### Substitution energy and distance to the site's neighbours of arsenic-doped crystals

The table lists the substitution energy and distance to the site's neighbours of 18 arsenic-doped crystals. All values were calculated with PBEsol in GPAW.

| crystal | crystal structure | defect | substitution energy (eV) | mean distance to neighbours (Å) |
|---|---|---|---|---|
| Ba2ZrHfO6 | P4/mmm | As-doped, cell of 30 atoms | 7.6 | 2.54 |
| SiC | P6_3mc | As-doped, cell of 48 atoms | 3.8 | 2.22 |
| Hg4Te3S | P-43m | As-doped, cell of 32 atoms | 0.8 | 2.57 |
| NbP | I4_1md | As-doped, cell of 36 atoms | 0.8 | 2.57 |
| Ge4Te2SeS | Pm | As-doped, cell of 32 atoms | 0.7 | 2.73 |
| GeSn2Te2Se | P3m1 | As-doped, cell of 24 atoms | 0.5 | 2.86 |
| Si3Ge | R3 | As-doped, cell of 24 atoms | 0.4 | 2.45 |
| Ge | P6_3/mmc | As-doped, cell of 36 atoms | 0.4 | 2.51 |
| SiGe | P3m1 | As-doped, cell of 24 atoms | 0.4 | 2.47 |
| RuGe | P2_13 | As-doped, cell of 32 atoms | 0.4 | 2.79 |
| Si5Ge | I-4m2 | As-doped, cell of 30 atoms | 0.4 | 2.45 |
| SiGe3 | P-6m2 | As-doped, cell of 32 atoms | 0.3 | 2.48 |
| Ge7Sn | Cm | As-doped, cell of 32 atoms | 0.1 | 2.54 |
| Si7Ge | R3 | As-doped, cell of 32 atoms | 0.1 | 2.44 |
| CdCuGe | Ima2 | As-doped, cell of 24 atoms | 0.0 | 2.62 |
| SrSi2 | P4_332 | As-doped, cell of 24 atoms | -0.1 | 2.51 |
| Si4Ge3C | Amm2 | As-doped, cell of 32 atoms | -0.3 | 2.37 |
| Ca4SiGe | P4/mmm | As-doped, cell of 24 atoms | -1.2 | 3.12 |

The substitution energy and the distance to the site's neighbours show no clear relation in this table. The highest substitution energy in the table is that of As-doped Ba2ZrHfO6. The lowest is that of As-doped Ca4SiGe.

We treat only neutral defects. The energies assume atoms come from or go to the pure elements.